Crystals that contain tungsten: volume per atom, density of states near the Fermi level and density

Computed with PBE (VASP 6.6.1): volume per atom, density of states near the Fermi level and density for 10 crystals that contain tungsten.

```json
[
  {"crystal": "NbCrW3N5", "structure": "P3m1", "volume per atom (Å³)": 10.1, "DOS within 0.2 eV of the Fermi level (states/eV per atom)": 0.6, "density (g/cm³)": 12.59},
  {"crystal": "TaWMoN3", "structure": "R3", "volume per atom (Å³)": 10.5, "DOS within 0.2 eV of the Fermi level (states/eV per atom)": 0.5, "density (g/cm³)": 13.24},
  {"crystal": "Hf2WC3", "structure": "I4/mmm", "volume per atom (Å³)": 11.7, "DOS within 0.2 eV of the Fermi level (states/eV per atom)": 0.4, "density (g/cm³)": 13.61},
  {"crystal": "NbCo6W", "structure": "P-6m2", "volume per atom (Å³)": 11.7, "DOS within 0.2 eV of the Fermi level (states/eV per atom)": 1.0, "density (g/cm³)": 11.15},
  {"crystal": "TiWN", "structure": "P31m", "volume per atom (Å³)": 12.2, "DOS within 0.2 eV of the Fermi level (states/eV per atom)": 0.4, "density (g/cm³)": 11.13},
  {"crystal": "AlCo2W", "structure": "Heusler", "volume per atom (Å³)": 12.7, "DOS within 0.2 eV of the Fermi level (states/eV per atom)": 1.0, "density (g/cm³)": 10.78},
  {"crystal": "TiAl5CoW", "structure": "P4/mmm", "volume per atom (Å³)": 14.7, "DOS within 0.2 eV of the Fermi level (states/eV per atom)": 0.7, "density (g/cm³)": 6.00},
  {"crystal": "W2P", "structure": "I4_1/amd", "volume per atom (Å³)": 15.8, "DOS within 0.2 eV of the Fermi level (states/eV per atom)": 1.3, "density (g/cm³)": 13.92},
  {"crystal": "AgPtW2", "structure": "Pmm2", "volume per atom (Å³)": 16.0, "DOS within 0.2 eV of the Fermi level (states/eV per atom)": 0.5, "density (g/cm³)": 17.44},
  {"crystal": "CrCuWS4", "structure": "P2/m", "volume per atom (Å³)": 19.3, "DOS within 0.2 eV of the Fermi level (states/eV per atom)": 0.3, "density (g/cm³)": 5.25}
]
```

The largest volume per atom belongs to CrCuWS4 (19.3 Å³) and the smallest to NbCrW3N5 (10.1 Å³). The volume per atom says little about the density here. The density follows from mean atomic mass over volume per atom. Taking the mass in u and the volume in Å³, a factor of 1.6605 converts to g/cm³. PBE tends to overestimate volumes slightly, so the densities here are likely slightly low.